Crystals of space group R-3m: elastic constant C33, bulk modulus and transverse speed of sound

What follows is a table of 9 crystals of space group R-3m. For each, the elastic constant C33, bulk modulus and transverse speed of sound come from calculations with PET-OMat-S, carried out in UPET 0.3.1.

```json
[
  {"crystal": "NaAgCl2", "C33 (GPa)": 42.63, "bulk modulus (GPa)": 31.9, "transverse speed of sound (km/s)": 1.51},
  {"crystal": "GaIn4Sb4As", "C33 (GPa)": 66.67, "bulk modulus (GPa)": 48.3, "transverse speed of sound (km/s)": 1.46},
  {"crystal": "Mg4SnSe3S2", "C33 (GPa)": 108.42, "bulk modulus (GPa)": 61.7, "transverse speed of sound (km/s)": 2.97},
  {"crystal": "Al7Pt", "C33 (GPa)": 136.69, "bulk modulus (GPa)": 84.2, "transverse speed of sound (km/s)": 2.10},
  {"crystal": "TiPbN2", "C33 (GPa)": 281.73, "bulk modulus (GPa)": 147.9, "transverse speed of sound (km/s)": 3.02},
  {"crystal": "Nb7Fe6", "C33 (GPa)": 191.52, "bulk modulus (GPa)": 155.8, "transverse speed of sound (km/s)": 2.55},
  {"crystal": "Co2Ni2Ag", "C33 (GPa)": 280.07, "bulk modulus (GPa)": 162.9, "transverse speed of sound (km/s)": 2.66},
  {"crystal": "Al4InN5", "C33 (GPa)": 508.16, "bulk modulus (GPa)": 218.2, "transverse speed of sound (km/s)": 5.45},
  {"crystal": "TaNbCN", "C33 (GPa)": 482.18, "bulk modulus (GPa)": 292.8, "transverse speed of sound (km/s)": 3.52}
]
```

The highest bulk modulus belongs to TaNbCN (292.8 GPa), while NaAgCl2 has the lowest (31.9 GPa). There is a general tendency in the table for a higher elastic constant C33 to go along with a higher bulk modulus. Compare TiPbN2 and Nb7Fe6: the elastic constant C33 is higher for TiPbN2 (281.73 GPa, against 191.52 GPa), while the bulk modulus is lower (147.9 GPa, against 155.8 GPa). Of the crystals in the table, 3 contain nitrogen. Their mean bulk modulus is 219.6 GPa, against 90.8 GPa for the others.